**Calculated volume per atom and density of crystals that contain gallium**

I run PET-OMAD-S calculations in UPET 0.3.1 for 8 crystals that contain gallium, and the table shows the resulting volume per atom and density. The mean atomic mass is not a calculated result. It follows from the formula alone.

| crystal | structure | volume per atom (Å³) | mean atomic mass (u) | density (g/cm³) |
|---|---|---|---|---|
| Li4AlGa3C4 | P-43m | 9.97 | 26 | 4.33 |
| Sc2AlGaO6 | P-6m2 | 10.66 | 28 | 4.40 |
| ZnGaTlO4 | R3m | 12.25 | 58 | 7.81 |
| Ga3Pd7 | C2/m | 14.35 | 95 | 11.04 |
| Al2Ga2AsPN2 | P2 | 15.56 | 41 | 4.37 |
| GaIn2AsN2 | P3m1 | 17.60 | 67 | 6.33 |
| Al3Ga3Sb2As2P2 | Pm | 23.79 | 62 | 4.34 |
| Al3GaSb3P | Pm | 26.50 | 68 | 4.28 |

Al3GaSb3P has the largest volume per atom in the table, 26.50 Å³, and Li4AlGa3C4 the smallest, 9.97 Å³. I see a tendency for the mean atomic mass to be higher in crystals whose volume per atom is larger. Compare Al3Ga3Sb2As2P2 with Ga3Pd7. The volume per atom is 23.79 Å³ for Al3Ga3Sb2As2P2 and 14.35 Å³ for Ga3Pd7. The mean atomic mass is 62 u and 95 u. So Al3Ga3Sb2As2P2 has the larger volume per atom and yet the lower mean atomic mass. The mean volume per atom is 21.95 Å³ among the crystals that contain phosphorus (there are 3) and 12.97 Å³ among the others.